# Maximum atomic spin moments calculated for crystals that contain arsenic

Using VASP with r2SCAN+rVV10, we computed the maximum atomic spin moments of 8 crystals that contain arsenic. The results are listed in the table. For the geometry, structures that had previously been relaxed with PBE were used. The mean atomic mass in the table was not a result of the calculations but followed directly from the formula of each crystal.

| crystal | structure | mean atomic mass (u) | max. spin moment of an atom (μB) |
|---|---|---|---|
| FeAs | Pnma | 65.38 | 1.93 |
| MnAs2O6 | P-31m | 33.42 | 4.58 |
| VAsO4 | Cmcm | 31.64 | 1.86 |
| CoAs | Pnma | 66.93 | 0.37 |
| Mn2Cd2AsPI2 | P3m1 | 86.80 | 4.27 |
| Fe2As | P4/nmm | 62.20 | 2.88 |
| BaCo2As2O8 | R-3 | 41.00 | 2.68 |
| Mg7MnAs4 | P-42m | 43.73 | 3.83 |

MnAs2O6 came out with the largest maximum atomic spin moment, 4.58 μB, and CoAs with the smallest maximum atomic spin moment, 0.37 μB. I looked for a link between maximum atomic spin moment and mean atomic mass but found none that was clear in these data. Splitting the table into the 3 crystals that contain manganese and the rest gave a mean maximum atomic spin moment of 4.23 μB for the first group and 1.94 μB for the second.